**Calculated formation energy, Poisson's ratio and elastic constant C11 for crystals of space group P-3m1**

This covers 9 crystals of space group P-3m1. The formation energy, Poisson's ratio and elastic constant C11 in the table were all obtained from PET-MAD-S 1.6+D3(BJ) calculations in UPET.

| crystal | formation energy (eV/atom) | Poisson's ratio | C11 (GPa) |
|---|---|---|---|
| Ca2NF | −2.24 | 0.30 | 150 |
| YSc2N3 | −2.18 | 0.17 | 366 |
| Sc2GaN3 | −1.62 | 0.26 | 446 |
| Sc2InN3 | −1.54 | 0.23 | 408 |
| Mg3ZnI8 | −1.32 | 0.24 | 52 |
| LiSbS2 | −0.80 | 0.25 | 97 |
| In2SeS | −0.71 | 0.28 | 74 |
| GaInSe2 | −0.65 | 0.26 | 81 |
| Rb4TiPtH12 | −0.25 | 0.18 | 41 |

The elastic constant C11 and the formation energy tend to move in opposite directions here. Where the elastic constant C11 is higher, the formation energy is usually lower. A case that breaks the pattern is Sc2GaN3. Its elastic constant C11 is higher than that of Ca2NF (446 GPa vs. 150 GPa), and still its formation energy is higher, −1.62 eV/atom against −2.24 eV/atom for Ca2NF. The mean formation energy is −1.90 eV/atom among the 4 crystals that contain nitrogen and −0.75 eV/atom among the remaining ones.